## Density, formation energy and volume per atom for a set of crystals of space group Pm

We report the density, formation energy and volume per atom of 9 crystals of space group Pm. The values were obtained from r2SCAN calculations in the unnamed code. Unlike the other columns, the mean atomic mass was not calculated but taken from the formula.

| crystal | density (g/cm³) | formation energy (eV/atom) | volume per atom (Å³) | mean atomic mass (u) |
|---|---|---|---|---|
| WMoSn2O10 | 5.1 | -1.76 | 15.9 | 48.37 |
| Mg2ZnCdTe4 | 4.7 | -0.80 | 32.8 | 92.10 |
| Mg5CdTe6 | 4.1 | -0.98 | 34.0 | 83.29 |
| Ti4W3MoSi8 | 7.7 | -0.39 | 14.3 | 66.48 |
| AlIn | 5.5 | 0.17 | 21.5 | 70.90 |
| Ni8Si7Ge | 6.4 | -0.44 | 12.1 | 46.17 |
| PdRu3Si2Ge2 | 8.8 | -0.46 | 14.3 | 76.38 |
| Si7C | 2.5 | 0.17 | 17.3 | 26.08 |
| Ga7SbAs8 | 5.2 | -0.29 | 24.0 | 75.57 |

In most cases, the crystals with the higher density have the smaller volume per atom. Mg2ZnCdTe4 and Si7C run against this tendency. Mg2ZnCdTe4 has the higher density of the two (4.7 g/cm³ against 2.5 g/cm³), yet its volume per atom is larger (32.8 Å³ against 17.3 Å³).

Although the atoms of Mg2ZnCdTe4 occupy more volume than those of Si7C, Mg2ZnCdTe4 is denser. The reason is the mean atomic mass, which is 92.10 u for Mg2ZnCdTe4 and 26.08 u for Si7C. Density is this mass divided by the volume per atom, so the heavier atoms outweigh the larger volume. Another counterexample is AlIn. Although its density (5.5 g/cm³) is higher than that of WMoSn2O10 (5.1 g/cm³), its volume per atom (21.5 Å³) is larger than that of WMoSn2O10 (15.9 Å³). The comparison of AlIn and WMoSn2O10 shows that volume per atom alone does not set the density. AlIn has the larger volume per atom but the heavier atoms, at 70.90 u against 48.37 u. Since density is mean atomic mass over volume per atom, the difference in mass decides the outcome. The 4 crystals that contain silicon have a mean volume per atom of 14.5 Å³, compared with 25.6 Å³ for the others. Mg5CdTe6 shows the largest volume per atom, 34.0 Å³. At the other end, Ni8Si7Ge has the smallest volume per atom, 12.1 Å³.